### Calculated effective hole mass and volume per atom of crystals that contain aluminium

The effective hole mass and volume per atom of 12 crystals that contain aluminium were computed with VASP, using PBEsol, and are shown in the following table.

| crystal | structure | hole mass (mₑ) | volume per atom (Å³) |
|---|---|---|---|
| TaAl2PO8 | P2 | 1.761 | 9.04 |
| YAlAg2H8 | I-4 | 0.809 | 9.83 |
| TiAl2O5 | Cmc2_1 | 1.624 | 10.23 |
| Al2InBN4 | Cm | 0.770 | 10.33 |
| Ga3AlN4 | I-42m | 0.454 | 11.14 |
| AlGa4InP6 | Cm | 0.280 | 20.98 |
| Al3In2P5 | Imm2 | 0.286 | 22.25 |
| Al12BiSb2As3P6 | P1 | 0.235 | 23.22 |
| Al3AgAs2Se2 | P-4m2 | 0.302 | 23.55 |
| Al3GaInAs5 | Cm | 0.346 | 23.83 |
| AlGaInAs3 | Cc | 0.101 | 24.45 |
| AlInCdSe4 | I-4 | 0.315 | 26.49 |

In most cases, the crystals with a larger volume per atom are those with a smaller effective hole mass. The tendency does not hold for Al3GaInAs5 and AlGa4InP6. With 23.83 Å³ against 20.98 Å³, Al3GaInAs5 has the larger volume per atom, but with 0.346 mₑ against 0.280 mₑ, its effective hole mass is larger. Compare TiAl2O5 and Al2InBN4. Their volume per atom is close (10.23 Å³ against 10.33 Å³), their effective hole mass is not (1.624 mₑ against 0.770 mₑ). The largest volume per atom in the table belongs to AlInCdSe4, at 26.49 Å³. The smallest belongs to TaAl2PO8, at 9.04 Å³. If we separate the 4 crystals that contain arsenic from the rest, their mean volume per atom is 23.76 Å³, against 15.04 Å³ for the rest.